# Computed net spin moment per atom and formation energy across crystals that contain iron

For 14 crystals that contain iron, the net spin moment per atom and formation energy were calculated with PBEsol using VASP, and the results are given below. The results say nothing about whether all of these crystals can be made, and some of them exist only on paper.

```
crystal,structure,net moment per atom (μB),formation energy (eV/atom)
Sr2Fe4P3Br3,Amm2,0.8,-0.61
VFeNi6,Fm-3m,0.6,-0.12
ZrFe6Si5Ge,P-6m2,0.6,-0.56
Fe3Pd,P-3m1,2.1,0.18
Fe9PtSn2,Cmmm,1.8,0.03
AlFeBi2O6,Amm2,0.4,-1.69
Fe3CoNiPd,Amm2,1.7,0.02
Fe6RuGe,P4/mmm,1.6,0.00
FePt2Mo,Pmmm,0.0,-0.25
InFe3Co4,Pmmm,1.8,0.06
BaFe2Se3,Pnma,0.9,-0.78
Fe2Co2Ni,I4mm,1.8,0.07
Fe3PdPt,P4mm,1.8,-0.07
YScFe4,F-43m,0.9,-0.17
```

Most crystals with a higher formation energy also show a larger net spin moment per atom, although the pattern is not strict. Compare VFeNi6 and BaFe2Se3: the formation energy is −0.12 eV/atom for VFeNi6 and −0.78 eV/atom for BaFe2Se3, yet the net spin moment per atom of VFeNi6, 0.6 μB, is smaller than that of BaFe2Se3, 0.9 μB. The tendency also fails for Fe3CoNiPd relative to Fe3PdPt: despite a higher formation energy (0.02 eV/atom against −0.07 eV/atom), Fe3CoNiPd shows a smaller net spin moment per atom, namely 1.7 μB against 1.8 μB.